Table of degree of spin polarisation near the Fermi level, net spin moment per atom and density of states near the Fermi level for crystals that contain iron

The following table gathers 9 crystals that contain iron, together with their degree of spin polarisation near the Fermi level, net spin moment per atom and density of states near the Fermi level as calculated at the r2SCAN+rVV10 level in VASP. The structures entering these calculations come from an earlier relaxation with rev-vdW-DF2.

```
crystal,degree of spin polarisation (%),net moment per atom (μB),DOS within 0.2 eV of the Fermi level (states/eV per atom)
FeSe (wurtzite),38.7,1.323,0.901
FeCuTeSe (Pmm2),34.3,0.936,0.488
La2AlFeO6 (Pmmm),26.5,0.455,0.110
MnFeP2S6 (C2),71.4,0.901,0.447
NaFeH4 (Cmmm),87.2,0.319,0.418
FeCuO4 (Amm2),1.2,0.414,0.515
FeSe (rock salt),72.8,1.822,1.488
FeSe (NiAs type),42.6,1.337,0.898
FeAgH4 (Cmmm),78.9,0.363,0.466
```

On the whole, the net spin moment per atom rises along with the density of states near the Fermi level: where the density of states near the Fermi level is higher, the net spin moment per atom is usually larger too. Contrary to this tendency, FeCuO4 has a higher density of states near the Fermi level than MnFeP2S6 (0.515 states/eV per atom against 0.447 states/eV per atom), while its net spin moment per atom is smaller (0.414 μB against 0.901 μB). Grouping the crystals gives the following means for the density of states near the Fermi level: 0.944 states/eV per atom for the 4 that contain selenium, and 0.391 states/eV per atom for the remainder.